The density of states near the Fermi level and work function given here for 10 films that contain nickel are computed values. They come from PBE calculations carried out with CP2K.

| crystal | crystal structure | film | DOS within 0.2 eV of the Fermi level (states/eV per atom) | work function (eV) |
|---|---|---|---|---|
| NiRu5(100) | Pmn2_1 | 5.4 Å | 1.6 | 4.5 |
| NiW2(001) | I4/mmm | 8.3 Å | 1.1 | 3.8 |
| ZrNi(001) | Cmcm | 10.0 Å | 0.9 | 4.0 |
| LaNiSi(100) | I4_1md | 8.4 Å | 0.8 | 3.2 |
| Ni2AsI(11-20) | – | 8 Å, I at the surface | 0.6 | 4.6 |
| NiPdGe2(010) | P2_1/m | 3.6 Å | 0.6 | 4.6 |
| HfNi2Si2(100) | I4/mmm | 3.8 Å | 0.6 | 4.4 |
| CoNiSi2(110) | Pmc2_1 | 8.2 Å | 0.5 | 4.4 |
| NiRh3Si4(010) | – | 9 Å, Ni at the surface | 0.3 | 4.6 |
| MgNiO2(001) | – | 8 Å, Mg at the surface | 0.1 | 3.5 |

The data give no sign of a systematic connection between density of states near the Fermi level and work function. Of all crystals listed, NiRu5(100) has the highest density of states near the Fermi level (1.6 states/eV per atom). MgNiO2(001) has the lowest density of states near the Fermi level (0.1 states/eV per atom).